The table below lists 7 sheets that contain manganese together with their ionisation energy, electron affinity, band gap and maximum atomic spin moment, all of which were calculated with LDA in GPAW 26.7.0. Before these calculations, the crystal structures had been relaxed with a different method, namely rev-vdW-DF2.

```
crystal,form,ionisation energy (eV),electron affinity (eV),band gap (eV),max. spin moment of an atom (μB)
MnCl2,2 layers,6.32,5.109,1.2,4.30
MnZnBr4,single layer,6.03,4.901,1.1,4.26
MnSnP2S6,2 layers,5.59,4.745,0.8,4.06
MnI2,2 layers,5.48,4.753,0.7,4.22
MnGeCl6,2 layers,6.12,5.593,0.5,4.27
MnPtS4,single layer,6.28,5.925,0.4,2.81
TiMnI6,single layer,5.66,5.386,0.3,4.06
```

Crystals with a higher ionisation energy tend to have a larger electron affinity as well, although this is a tendency rather than a strict rule. A counterexample is provided by MnCl2, whose ionisation energy of 6.32 eV is higher than the 6.12 eV of MnGeCl6, while its electron affinity (5.109 eV) is nevertheless smaller than the 5.593 eV of MnGeCl6. MnPtS4 stands out with an electron affinity of 5.925 eV, the largest in the table, while the electron affinity of MnSnP2S6, at 4.745 eV, is the smallest.